Here 17 crystals that contain tin are compared by their density of states near the Fermi level and density, each value calculated with LDA as implemented in Quantum ESPRESSO 7.5.

```
crystal            DOS within 0.2 eV of the Fermi level (states/eV per atom)  density (g/cm³)
SiSn (P3m1)                                                              0.2              4.7
SnP (P-3m1)                                                              0.2              5.2
SiGeSn2 (R3m)                                                            0.2              5.2
Ti2GeSnC2 (P3m1)                                                         0.5              5.4
Ti3Sn (Pm-3n)                                                            1.6              6.5
Sn3C (P-3m1)                                                             0.4              6.7
SnO (P4/nmm)                                                             0.1              6.8
SnSb (rock salt)                                                         0.4              7.3
Sn2O (CdI2 type)                                                         0.4              7.6
HfSnTe4 (P-3m1)                                                          0.4              7.7
V2Sn (I4/mmm)                                                            0.7              8.2
CuSn (NiAs type)                                                         0.3              8.6
LiCdPdSn (F-43m)                                                         0.2              8.7
Hf2GeSnC2 (P3m1)                                                         0.3              9.0
YPd2Sn (Heusler)                                                         0.5              9.6
NiCu2Sn (Heusler)                                                        0.4              9.8
Pd2GeSn (Pmn2_1)                                                         0.2              9.9
```

The density ranges from 4.7 g/cm³ for SiSn up to 9.9 g/cm³ for Pd2GeSn. Within this table, density of states near the Fermi level and density show no clear relation. Among the crystals, 3 contain palladium. Their mean density is 9.4 g/cm³, while that of the others is 7.0 g/cm³. Keep in mind that LDA usually underestimates volumes slightly, so the densities come out slightly too high.